This entry collects the formation energy, density and volume per atom of 7 crystals of space group C2/m. The values are results of SevenNet-0 calculations performed with SevenNet. The mean atomic mass given in the table is determined by the composition alone and does not derive from the calculations.

| crystal | formation energy (eV/atom) | density (g/cm³) | volume per atom (Å³) | mean atomic mass (u) |
|---|---|---|---|---|
| Si3SnO8 | -2.3056 | 5.0 | 9.07 | 27.6 |
| Hf5C5O2 | -1.3062 | 11.2 | 12.12 | 82.0 |
| RhRu2 | 0.0106 | 12.0 | 14.06 | 101.7 |
| Sr4SnPbO8 | -2.2306 | 5.9 | 16.07 | 57.5 |
| TaP2 | -0.6748 | 8.3 | 16.18 | 81.0 |
| Hf3Ta9In10 | 0.1109 | 11.9 | 21.05 | 150.6 |
| CaYbMg4Bi4 | -0.5311 | 6.2 | 30.81 | 114.6 |

The formation energy ranges from -2.3056 eV/atom for Si3SnO8 to 0.1109 eV/atom for Hf3Ta9In10. Crystals with a higher mean atomic mass tend, on the whole, to have a higher formation energy as well.

The tendency does not hold for Hf5C5O2 and TaP2. With a mean atomic mass of 82.0 u, Hf5C5O2 lies above TaP2 at 81.0 u, yet the formation energy of Hf5C5O2 is lower, with -1.3062 eV/atom against -0.6748 eV/atom. The 3 crystals that contain oxygen have a mean formation energy of -1.9475 eV/atom, while the remaining crystals have a mean of -0.2711 eV/atom.